Table: gap between filled and empty levels and maximum atomic spin moment for point defects in crystals that contain oxygen

Here we have 16 point defects in crystals that contain oxygen. For each one the table gives the gap between filled and empty levels and maximum atomic spin moment. These are calculated values, from r2SCAN+D3(BJ) runs in VASP. A note on structures. These were relaxed with r2SCAN before the calculations here.

| crystal | crystal structure | defect | gap between filled and empty levels (eV) | max. spin moment of an atom (μB) |
|---|---|---|---|---|
| Rb2Al2As2O7 | Imm2 | 7.14% N | 1.587 | 0.564 |
| Na2MgC2O6 | R-3 | Pb-doped, cell of 44 atoms | 1.060 | 0.202 |
| Li2O | Pnma | 6.25% P | 0.941 | 0.329 |
| CaSeO4 | I4_1/a | Se vacancy, cell of 23 atoms | 0.886 | 0.491 |
| MgSiAs2O8 | Amm2 | H interstitial, cell of 25 atoms | 0.755 | 0.225 |
| SiO2 | Fddd | Si vacancy, cell of 35 atoms | 0.711 | 0.863 |
| Mg2Sn3O8 | P6_3mc | Mg vacancy (4-fold site), cell of 25 atoms | 0.705 | 0.557 |
| Al4GeO8 | C2/m | Al vacancy (4-fold site), cell of 25 atoms | 0.595 | 0.680 |
| ZnI2O6 | P2_1 | 12.5% Si | 0.317 | 0.235 |
| Mg3ZnO4 | Pm-3m | Zn vacancy, cell of 31 atoms | 0.000 | 0.138 |
| BeO | wurtzite | P-doped, cell of 72 atoms | 0.000 | 0.340 |
| Al2O3 | R3m | Al vacancy (5-fold site), cell of 34 atoms | 0.000 | 0.520 |
| MgO | rock salt | Cu-doped, cell of 32 atoms | 0.000 | 0.644 |
| K2PO3F | Pnma | K vacancy (7-fold site), cell of 27 atoms | 0.000 | 0.096 |
| MgZn2O3 | R3 | Mg vacancy (site 1 of 2), cell of 23 atoms | 0.000 | 0.333 |
| Mg4SiGeO8 | P3m1 | Mg vacancy (site 1 of 2), cell of 27 atoms | 0.000 | 0.357 |

Now compare gap between filled and empty levels and maximum atomic spin moment. In this table there is no clear relation between them. Compare two groups. Group one: the 3 crystals that contain zinc, with a mean gap between filled and empty levels of 0.106 eV. Group two: the rest, with 0.557 eV.